### Computed Fermi velocity and formation energy of crystals of space group P3m1 that contain arsenic

What follows is a table of 6 crystals of space group P3m1 that contain arsenic with their Fermi velocity and formation energy. None of the values is measured. All were calculated at the PBE level using VASP 6.6.1.

| crystal | mean Fermi velocity (×10⁵ m/s) | formation energy (eV/atom) |
|---|---|---|
| CuPtAsI | 3.52 | 0.0098 |
| EuSnAsN | 2.19 | −0.0013 |
| CoHgAsBr | 2.67 | −0.0674 |
| ZnInNiAs | 6.58 | −0.1157 |
| TiPbAsN | 6.86 | −0.4352 |
| ZrPbAsN | 6.18 | −0.4681 |

The formation energy spans from −0.4681 eV/atom for ZrPbAsN up to 0.0098 eV/atom for CuPtAsI. The formation energy and the Fermi velocity tend to run against each other. Where the formation energy is higher, the Fermi velocity is mostly lower. One exception is CuPtAsI compared with EuSnAsN. Although the formation energy of CuPtAsI is higher, at 0.0098 eV/atom against −0.0013 eV/atom, its Fermi velocity of 3.52 ×10⁵ m/s is higher than the 2.19 ×10⁵ m/s of EuSnAsN. The 3 crystals that contain nitrogen have a mean formation energy of −0.3015 eV/atom, the others one of −0.0578 eV/atom.